**Calculated outward shift of the neighbours and gap between filled and empty levels of point defects in crystals that contain selenium**

This brief records the outward shift of the neighbours and gap between filled and empty levels calculated for 14 point defects in crystals that contain selenium. All values came from PBE+D3 calculations run in CP2K.

```
crystal	crystal structure	defect	mean outward shift of neighbours (Å)	gap between filled and empty levels (eV)
Al2SeS	P-6m2	Al vacancy (next to 1 Al and 3 S), +1.5% biaxial strain in the (0001) plane, cell of 31 atoms	-0.426	0.000
Zn3CdSe2S2	P3m1	Se vacancy (next to 3 Cd and 1 Zn), cell of 31 atoms	-0.317	1.476
InSb3Te3Se3	P1	Te vacancy (next to 2 In and 1 Sb), cell of 29 atoms	-0.292	0.201
Al4Se3S	P3m1	Se vacancy (site 3 of 3), cell of 31 atoms	-0.226	0.712
Al4TeSe2S	P3m1	S vacancy, cell of 31 atoms	-0.133	0.418
Cd2TeSe	P-4m2	Se vacancy, cell of 31 atoms	-0.097	1.134
Sb2TeSe2	R3m	Se vacancy (3-fold site), +3% biaxial strain in the (0001) plane, cell of 34 atoms	-0.073	0.131
Hg2TeSe	R3m	Se vacancy, cell of 27 atoms	-0.071	0.000
Bi4Se3	R-3m	Se-on-Bi antisite (next to 3 Bi and 3 Se), cell of 28 atoms	0.007	0.000
Sn4SeS7	Pm	S vacancy (site 7 of 7), cell of 23 atoms	0.028	0.319
GeSeS	P3m1	Se-on-S antisite (site 1 of 2), cell of 24 atoms	0.029	0.000
Sn4Se3S5	Pm	S vacancy (site 5 of 5), cell of 23 atoms	0.032	0.276
SiSnSe2S2	Pm	S vacancy (next to 1 Si and 2 Sn), cell of 23 atoms	0.051	0.395
SnSeS	P2_1/m	Se vacancy, cell of 23 atoms	0.111	0.404
```

Across the entries, the outward shift of the neighbours and the gap between filled and empty levels varied without a clear pattern between them.